**Computed distance to the site's neighbours, maximum gap near the Fermi level and change in volume per atom of point defects in crystals that contain germanium**

We compute the distance to the site's neighbours, maximum gap near the Fermi level and change in volume per atom of 11 point defects in crystals that contain germanium with r2SCAN, using the unnamed code, and collect the results in the table.

```
crystal     crystal structure                      defect  mean distance to neighbours (Å)  max. gap near the Fermi level (eV)  change in volume (%)
Ge3N4                  P6_3/m  Se-doped, cell of 42 atoms                            1.986                                1.56                  0.75
GeN2                     Pa-3                     3.12% F                            2.049                                2.53                  1.01
MgGa2GeN4                 I-4  Sc-doped, cell of 40 atoms                            2.053                                2.52                  1.32
MgGeAs2                 I-42d  Ni-doped, cell of 32 atoms                            2.285                                0.73                 -1.37
Si4Ge3                    R3m                     4.17% P                            2.365                                0.30                 -0.44
Si2Ge                      Cm                    6.25% Ga                            2.392                                0.68                  0.02
BeCdGe2As4                I-4  Al-doped, cell of 40 atoms                            2.469                                0.64                 -0.20
GeS2                    I-42d                    3.12% Te                            2.539                                2.31                  1.76
ZnGeAs2                 I-42d  Sn-doped, cell of 32 atoms                            2.598                                0.54                  1.54
SiGe              zinc blende  Bi-doped, cell of 54 atoms                            2.677                                0.53                  1.49
Ge2SnTe2Se                 Cm  Bi-doped, cell of 24 atoms                            3.081                                0.31                 -0.58
```

A larger distance to the site's neighbours tends to go with a smaller maximum gap near the Fermi level in this set. One exception involves GeS2 with 3.12% Te and Si4Ge3 with 4.17% P. The distance to the site's neighbours of GeS2 with 3.12% Te is larger (2.539 Å against 2.365 Å), but its maximum gap near the Fermi level is larger (2.31 eV against 0.30 eV). The comparison of Sc-doped MgGa2GeN4 with Se-doped Ge3N4 gives a further exception. With 2.053 Å against 1.986 Å, Sc-doped MgGa2GeN4 has the larger distance to the site's neighbours, while its maximum gap near the Fermi level of 2.52 eV is larger than the 1.56 eV of Se-doped Ge3N4. Averaged over the 3 crystals that contain nitrogen, the maximum gap near the Fermi level comes to 2.20 eV, against 0.76 eV for the rest. The table places GeN2 with 3.12% F at the top in maximum gap near the Fermi level, with 2.53 eV, and Si4Ge3 with 4.17% P at the bottom, with 0.30 eV.